### Table of crystals of space group Cmm2 with maximum atomic spin moments

Below are 6 crystals of space group Cmm2. The columns give their maximum atomic spin moments. These values come from r2SCAN calculations in VASP 6.6.1. The structures used here come from a relaxation with PBEsol. The mean atomic mass does not come from the calculations. The formula fixes it.

<table>
<tr><th>crystal</th><th>max. spin moment of an atom (μB)</th><th>mean atomic mass (u)</th></tr>
<tr><td>Ti2TaVS8</td><td>1.478</td><td>48.68</td></tr>
<tr><td>MnFe7B4</td><td>2.403</td><td>40.76</td></tr>
<tr><td>Ti2TaVSe8</td><td>1.714</td><td>79.95</td></tr>
<tr><td>RhWMo2O8</td><td>1.280</td><td>50.55</td></tr>
<tr><td>Ti2NbVO8</td><td>1.585</td><td>30.63</td></tr>
<tr><td>Ti2TaVO8</td><td>1.652</td><td>37.97</td></tr>
</table>

The maximum atomic spin moment ranges from 1.280 μB to 2.403 μB. The low end is RhWMo2O8. The high end is MnFe7B4. In this table, the maximum atomic spin moment and the mean atomic mass show no clear relation. Consider the 3 crystals that contain oxygen. On average their maximum atomic spin moment is 1.506 μB. The other crystals average 1.865 μB.